Computed band gaps for a set of crystals that contain calcium

Calculations with G0W0@PBE in VASP provided the band gaps of 10 crystals that contain calcium, which are presented in the following table. The crystal structures used in these calculations had previously been relaxed with LDA. Unlike the other columns, the mean atomic mass is not a result of the calculations but is obtained from the formula of each crystal.

```
crystal                    band gap (eV)  mean atomic mass (u)
BaCaTi2O6 (P4/mmm)                 3.356                    37
CaSnO3 (Amm2)                      3.484                    41
CaSe (rock salt)                   3.521                    60
CaSnO3 (P4mm)                      3.551                    41
CaSnO3 (R3m)                       3.575                    41
CaSnO3 (cubic perovskite)          3.961                    41
Ca5ZnO6 (P-3m1)                    5.306                    30
CaZrO3 (P3m1)                      5.342                    36
CaO (rock salt)                    5.929                    28
CaClF (P4/nmm)                     8.838                    32
```

CaClF shows the largest band gap in the set, 8.838 eV, while the smallest band gap, 3.356 eV, is found for BaCaTi2O6. Crystals with a higher mean atomic mass tend to have a smaller band gap, although the trend is not without exceptions. An exception is CaSnO3 (P4mm). Its mean atomic mass (41 u) is higher than that of BaCaTi2O6 (37 u), yet its band gap, 3.551 eV, is larger than the 3.356 eV of BaCaTi2O6.